## The mean nearest-neighbour distance and density of states near the Fermi level of films with (110) faces

The table below lists the mean nearest-neighbour distance and density of states near the Fermi level of 17 films with (110) faces, all calculated with r2SCAN in the unnamed plane-wave code.

| crystal | crystal structure | film | mean nearest-neighbour distance (Å) | DOS within 0.2 eV of the Fermi level (states/eV per atom) |
|---|---|---|---|---|
| Li(110) | fcc | 9.2 Å | 3.067 | 0.53 |
| Ta2Ni3(110) | P4/nmm | 4.4 Å | 2.410 | 0.66 |
| Al4GaCo5(110) | P4/mmm | 6.0 Å | 2.413 | 0.73 |
| YCu(110) | CsCl type | 7.3 Å | 2.906 | 0.81 |
| LaInCu2(110) | Heusler | 7.2 Å | 2.760 | 0.62 |
| Sc6As2S(110) | C2/m | 10.6 Å | 2.621 | 1.18 |
| Al2NiRu(110) | – | 10 Å, Al at the surface | 2.489 | 0.49 |
| Al2Cu(110) | antifluorite | 8.2 Å | 2.468 | 0.45 |
| Zn2AuPd(110) | Heusler | 6.6 Å | 2.634 | 0.35 |
| Ta8Au(110) | I4/mmm | 6.8 Å | 2.803 | 1.16 |
| Ta3W2C5(110) | – | 8 Å, W at the surface | 2.000 | 0.53 |
| Al2CoRu(110) | Heusler | 4.2 Å | 2.476 | 1.13 |
| Ti2Ta3C5(110) | – | 8 Å, Ti at the surface | 2.012 | 0.34 |
| Al3Ni2Au3(110) | P4mm | 11.5 Å | 2.543 | 0.41 |
| CdSe(110) | rock salt | 6.0 Å | 2.788 | 0.27 |
| Al6Ni5Ru5Si4(110) | – | 10 Å, Si at the surface | 2.463 | 0.29 |
| YPt2Ge2(110) | P4/nmm | 4.2 Å | 2.524 | 0.42 |

Comparing the density of states near the Fermi level with the mean nearest-neighbour distance across the table reveals no clear trend.